For this exercise, 6 crystals of space group I4mm were calculated with LDA in CP2K, and the table gives their volume per atom and formation energy.

| crystal | volume per atom (Å³) | formation energy (eV/atom) |
|---|---|---|
| CaLaScO4 | 13.924 | -2.991 |
| ZrTiSn2O6 | 12.957 | -2.596 |
| YScAlN3 | 11.367 | -1.830 |
| YScGaN3 | 11.741 | -1.511 |
| YScInN3 | 12.478 | -1.474 |
| YScBN3 | 11.314 | -1.069 |

Here the formation energy and the volume per atom tend to move in opposite directions. A case that runs against it is YScInN3, whose formation energy of -1.474 eV/atom exceeds the -1.830 eV/atom of YScAlN3, while its volume per atom of 12.478 Å³ is larger than the value for YScAlN3, 11.367 Å³. The highest formation energy in the table is that of YScBN3, at -1.069 eV/atom. At the other end stands CaLaScO4, with -2.991 eV/atom. The formation energy goes up and down along the group: YScBN3 -1.069 eV/atom, YScAlN3 -1.830 eV/atom, YScGaN3 -1.511 eV/atom, YScInN3 -1.474 eV/atom.

Volumes calculated with LDA are generally slightly smaller than measured, and the densities are correspondingly slightly high.